For 10 crystals of space group R3m that contain phosphorus, the band gaps were calculated with HSE03 in the unnamed code and collected in the table below. Before these calculations, all structures were relaxed with PBEsol. Unlike the other columns, the mean atomic mass came directly from the formula of each crystal.

| crystal | band gap (eV) | mean atomic mass (u) |
|---|---|---|
| Al2AsP | 1.81 | 40.0 |
| Al5As3P2 | 1.85 | 42.2 |
| Al2SbP | 0.95 | 51.7 |
| Ga5As3P2 | 1.62 | 63.5 |
| AlIn4As2P3 | 1.05 | 72.9 |
| Ga2SbP | 0.00 | 73.0 |
| In2AsP | 0.66 | 83.9 |
| In5As3P2 | 0.60 | 86.1 |
| AlIn6Sb4P3 | 0.00 | 92.6 |
| In2SbP | 0.00 | 95.6 |

A larger band gap tended to go with a lower mean atomic mass in this table. In5As3P2 and Ga2SbP did not fit this. The band gap of In5As3P2 was larger (0.60 eV against 0.00 eV), but its mean atomic mass, 86.1 u, was higher than the 73.0 u of Ga2SbP. Averaged over the 4 crystals that contain antimony, the band gap was 0.24 eV. For the remaining crystals the mean was 1.27 eV.